The minimum direct gap and effective hole mass below were calculated for 20 crystals of three elements with PBEsol, using Quantum ESPRESSO.

```
crystal   structure  minimum direct gap (eV)  hole mass (mₑ)
K2SnO3         Pnma                     2.31             3.4
ScTaO4         Pnc2                     3.61             2.5
Cs2TeCl6      Fm-3m                     2.77             2.1
CsBrO3          R3m                     3.87             1.9
ZnSiO3         Ibam                     3.59             1.6
CdAl2O4        Cmcm                     2.87             1.5
Sc2ZnO4      spinel                     3.02             0.9
MgZrO3         Pnma                     4.04             0.9
SnTeO4         Cmmm                     1.75             0.6
HfSnC2        P-4m2                     0.85             0.6
CdPbTe2       P-4m2                     1.16             0.5
Ba3Se2S        Immm                     2.03             0.5
ScCuS2         P3m1                     1.48             0.4
RbAu3Se2      P-3m1                     1.57             0.4
MgZn3Se4      I-42m                     1.53             0.3
Al2Ga3P5       Imm2                     1.58             0.3
Cd6TeSe5         R3                     0.46             0.2
AlGa2As3     P6_3mc                     0.70             0.1
InAlSb2      Pmn2_1                     0.45             0.1
AlGa2Sb3       Imm2                     0.45             0.1
```

The effective hole mass averages 1.7 mₑ among the 8 crystals that contain oxygen and 0.5 mₑ among the rest. A larger effective hole mass tends to go with a larger minimum direct gap. Compare K2SnO3 and MgZrO3: the effective hole mass of K2SnO3 is larger (3.4 mₑ against 0.9 mₑ), but its minimum direct gap is smaller (2.31 eV against 4.04 eV). A further exception: with 0.6 mₑ against 0.3 mₑ, HfSnC2 has a larger effective hole mass than Al2Ga3P5, yet a smaller minimum direct gap (0.85 eV against 1.58 eV).